Crystals of space group Imm2 that contain germanium, calculated net spin moment per atom and lattice parameter c

VASP 6.6.1 calculations with PBE+U provided the net spin moment per atom and lattice parameter c of the 7 crystals of space group Imm2 that contain germanium in the table.

```json
[
  {"crystal": "EuHgGe", "net moment per atom (μB)": 2.38, "c (Å)": 8.371},
  {"crystal": "GdFe5Ge7", "net moment per atom (μB)": 0.03, "c (Å)": 8.265},
  {"crystal": "VNi4GeO8", "net moment per atom (μB)": 0.07, "c (Å)": 8.261},
  {"crystal": "EuY2Pt3Ge3", "net moment per atom (μB)": 0.78, "c (Å)": 7.650},
  {"crystal": "EuGe6C8", "net moment per atom (μB)": 0.46, "c (Å)": 5.579},
  {"crystal": "EuSi4Ge2C8", "net moment per atom (μB)": 0.47, "c (Å)": 5.461},
  {"crystal": "Ca8MnGe2O14", "net moment per atom (μB)": 0.12, "c (Å)": 5.380}
]
```

Of the crystals listed, EuHgGe has the largest lattice parameter c (8.371 Å) and Ca8MnGe2O14 the smallest (5.380 Å). In this table the net spin moment per atom and the lattice parameter c show no clear relation.